**The band gaps of crystals that contain aluminium**

The values in the table come from HSE06@PBE calculations in GPAW and give the band gaps of 17 crystals that contain aluminium. The crystal structures come from an earlier relaxation with r2SCAN. The mean atomic mass in the table is not a result of the calculations but follows from the formula.

| crystal | structure | mean atomic mass (u) | band gap (eV) |
|---|---|---|---|
| AlGa2InSb4 | Cm | 96 | 0.721 |
| Al2InSb3 | P3m1 | 89 | 1.269 |
| Al3InSb4 | P-43m | 85 | 1.463 |
| Al5InSb6 | Pm | 82 | 1.591 |
| AlIn7AsP7 | Pm | 70 | 1.327 |
| Al5In3As8 | P3m1 | 67 | 1.284 |
| GaAlAs2 | P1 | 62 | 1.770 |
| AlGa3As3P | Cm | 61 | 1.743 |
| AlGa2AsP2 | P3m1 | 51 | 1.974 |
| CaLaAlO4 | I4mm | 39 | 4.892 |
| Al5InP6 | Cm | 36 | 2.154 |
| KZr2AlO6 | Amm2 | 34 | 4.809 |
| ZrZnAl2N4 | Pm | 33 | 3.732 |
| YAlO3 | R32 | 33 | 5.984 |
| LiZr2AlO6 | Pmm2 | 31 | 3.888 |
| AlGaO3 | Cc | 29 | 5.229 |
| AlB3P2N2 | Cm | 19 | 1.698 |

On the whole, the band gap falls as the mean atomic mass rises, with some exceptions. Compared with AlB3P2N2, CaLaAlO4 has a higher mean atomic mass, 39 u against 19 u, but a band gap that is larger, 4.892 eV against 1.698 eV.